This table lists the density, band gap and lattice parameter a of 16 crystals of space group P6_3mc that contain selenium. All values were calculated with LDA in SIESTA 5.4.2.

```
crystal   density (g/cm³)  band gap (eV)   a (Å)
GeSe                  5.5           0.00  3.7630
TaSeS                 8.2           0.00  3.3374
NbSeS                 5.7           0.00  3.3496
VSeS                  5.1           0.00  3.2019
TiSeS                 4.5           0.00  3.3991
SnSeS                 5.4           0.25  3.7496
GaInSe2               5.5           0.28  3.8523
Cd3Te2Se              6.1           0.30  4.4233
Ga4TeSe3              5.3           0.38  3.8306
HfSeS                 7.2           0.40  3.6240
MoTeSe                7.6           0.54  3.3904
HgPbSeS               7.9           0.58  4.0874
CdPbSeS               6.6           0.92  4.0547
CdPbSe2               6.9           0.95  4.1665
MgZnSe2               4.3           1.70  4.0762
MgSe                  3.3           2.58  4.1956
```

The lattice parameter a ranges from 3.2019 Å for VSeS to 4.4233 Å for Cd3Te2Se. As a rule, the lattice parameter a is larger where the band gap is larger. This is a tendency, not a strict law. CdPbSeS and Cd3Te2Se go against this tendency. CdPbSeS has the larger band gap of the two (0.92 eV against 0.30 eV), yet its lattice parameter a (4.0547 Å) is smaller than that of Cd3Te2Se (4.4233 Å). Moving one element down a group of the periodic table gives VSeS 3.2019 Å, NbSeS 3.3496 Å, TaSeS 3.3374 Å. Here the lattice parameter a shows no steady trend. Keep in mind that LDA usually underestimates volumes slightly. The densities are therefore a little too high.